For 15 crystals that contain cobalt we list here the maximum atomic spin moment and degree of spin polarisation near the Fermi level, which were obtained from calculations with RPBE, carried out in SIESTA. The geometries on which these values rest were obtained earlier by relaxation with PBE. Whether all of these crystals can be made is not something these calculations can tell, and several of them are known only on paper.

```
crystal            max. spin moment of an atom (μB)  degree of spin polarisation (%)
SrCo2CO (Fmmm)                                0.123                                2
Co2PbCO (Fmmm)                                0.160                                3
TaCrCo (P3m1)                                 2.018                               18
Co2NiMo (Pmm2)                                1.385                               21
TiTaCo (P3m1)                                 0.664                               24
HfCo (CsCl type)                              1.020                               24
TiCo (CsCl type)                              0.963                               51
FeCo2Pt2 (I4/mmm)                             2.810                               57
Co2Cu (I4/mmm)                                1.606                               68
Fe2CoNi (R3m)                                 2.611                               71
FeCo2Ni2 (I4/mmm)                             2.655                               71
CoAg (WC type)                                1.860                               71
FeCoP (Amm2)                                  2.105                               71
VCo2Si (Heusler)                              1.075                               73
Sc2FeCoO6 (R3)                                3.137                               89
```

The maximum atomic spin moments range from 0.123 μB for SrCo2CO up to 3.137 μB for Sc2FeCoO6. A tendency can be seen between the two properties, in that a larger maximum atomic spin moment usually comes with a higher degree of spin polarisation near the Fermi level. The tendency does not hold everywhere. Compared with VCo2Si, FeCo2Pt2 has the larger maximum atomic spin moment (2.810 μB against 1.075 μB) but a degree of spin polarisation near the Fermi level that is lower, 57 % against 73 %.